Elastic constant C12, minimum optical phonon frequency and birefringence for a set of crystals that contain aluminium

For 6 crystals that contain aluminium, the elastic constant C12, minimum optical phonon frequency and birefringence were calculated with Quantum ESPRESSO 7.5 at the PBEsol level and are given in the table.

| crystal | structure | C12 (GPa) | min. optical phonon at Γ (cm⁻¹) | birefringence, extraordinary less ordinary index |
|---|---|---|---|---|
| ScAl2InN4 | I-4 | 139.9 | 185.34 | −0.0546 |
| GaAl3N4 | P-43m | 157.1 | 243.02 | 0.0000 |
| ScAl2Ga3N6 | P-4m2 | 57.5 | 93.26 | 0.0040 |
| ScAlGa2N4 | P-4m2 | 60.2 | 126.43 | 0.0119 |
| Al3GaO6 | R-3 | 119.0 | 212.37 | 0.0290 |
| AlN | wurtzite | 137.0 | 235.66 | 0.0538 |

For most crystals in the table, a higher minimum optical phonon frequency corresponds to a higher elastic constant C12. This does not hold for Al3GaO6 and ScAl2InN4: Al3GaO6 has the higher minimum optical phonon frequency of the two, 212.37 cm⁻¹ compared with 185.34 cm⁻¹, while its elastic constant C12 of 119.0 GPa is lower than the 139.9 GPa of ScAl2InN4. Of all crystals in the table, GaAl3N4 has the highest minimum optical phonon frequency, at 243.02 cm⁻¹. ScAl2Ga3N6 has the lowest, at 93.26 cm⁻¹. It should be kept in mind that these calculations do not establish whether each crystal can be made, and some are known only on paper.